Calculated refractive index and mean nearest-neighbour distance of crystals of space group C2/m

For 10 crystals of space group C2/m, the table reports the refractive index and mean nearest-neighbour distance. All entries come from r2SCAN calculations that we run in the unnamed plane-wave code.

```
crystal     long-wavelength refractive index  mean nearest-neighbour distance (Å)
NaLi2Bi3S6                               2.9                               2.7685
AlGaHgSe2                                2.5                               2.7015
CaMgSe2                                  2.1                               2.6799
LaCS                                     2.4                               2.2872
InAlN2                                   2.6                               2.1019
CaMg2Hg3O6                               2.1                               2.0291
Al2Ga2SnO8                               1.8                               1.8394
TiSi3O8                                  2.0                               1.7839
Si3CO8                                   2.0                               1.6465
Y2C3N6                                   2.1                               1.4238
```

Of all entries, NaLi2Bi3S6 shows the largest mean nearest-neighbour distance, at 2.7685 Å, while Y2C3N6 shows the smallest mean nearest-neighbour distance, at 1.4238 Å. The refractive index and the mean nearest-neighbour distance follow a common trend: where the refractive index is higher, the mean nearest-neighbour distance is usually larger too. Y2C3N6 and Al2Ga2SnO8 illustrate a departure: the refractive index is 2.1 for Y2C3N6 and 1.8 for Al2Ga2SnO8, but the mean nearest-neighbour distance of Y2C3N6 (1.4238 Å) is smaller than that of Al2Ga2SnO8 (1.8394 Å).